## Worked example: maximum shift of a host atom, outward shift of the neighbours and defect formation energy of iridium vacancies

For 11 iridium vacancies, the maximum shift of a host atom, outward shift of the neighbours and defect formation energy are given in the following table. The values were obtained from calculations with PET-OMat-S in UPET.

```
crystal      crystal structure                                                                 defect  max. shift of a host atom (Å)  mean outward shift of neighbours (Å)  defect formation energy (eV)
Zr2PtIr3Si4              P-4m2                             Ir vacancy (5-fold site), cell of 39 atoms                            0.2                                 -0.20                           2.5
Ti2PdIrSi4                  Pm                                           Ir vacancy, cell of 31 atoms                            0.9                                 -0.14                           1.6
LaIrSi3                   I4mm                                           Ir vacancy, cell of 24 atoms                            0.2                                 -0.08                           3.9
Co2Ir                     Immm  Ir vacancy, +4.5% biaxial strain in the (010) plane, cell of 23 atoms                            0.1                                 -0.06                           2.0
PtIrSi2                 Pmc2_1                                           Ir vacancy, cell of 31 atoms                            0.1                                 -0.05                           2.2
Mg2GaIr4Sb                R-3m                            Ir vacancy (14-fold site), cell of 31 atoms                            0.1                                 -0.04                          -0.1
PtIrMo6                   Pm-3                                           Ir vacancy, cell of 31 atoms                            0.0                                 -0.04                           3.4
PtIr7                     Cmmm                             Ir vacancy (site 3 of 4), cell of 31 atoms                            0.1                                 -0.03                           1.6
TaIr3               Cu3Au type                                           Ir vacancy, cell of 31 atoms                            0.1                                 -0.02                           3.1
TaCo4Ir                  F-43m                                           Ir vacancy, cell of 23 atoms                            0.0                                  0.00                           2.9
Sc4Ir7Si6                Im-3m                             Ir vacancy (6-fold site), cell of 33 atoms                            0.1                                  0.05                           5.0
```

As a rule, crystals with a larger outward shift of the neighbours are seen to have a smaller maximum shift of a host atom, although there are exceptions. Not all crystals follow the trend, as the Ir vacancy in Sc4Ir7Si6 and the Ir vacancy in PtIrMo6 show. The outward shift of the neighbours is larger for the Ir vacancy in Sc4Ir7Si6 (0.05 Å versus -0.04 Å), but the maximum shift of a host atom of the Ir vacancy in Sc4Ir7Si6, 0.1 Å, is larger than that of the Ir vacancy in PtIrMo6, 0.0 Å.

The defects are neutral, and their energies are given for atoms exchanged with the pure elements.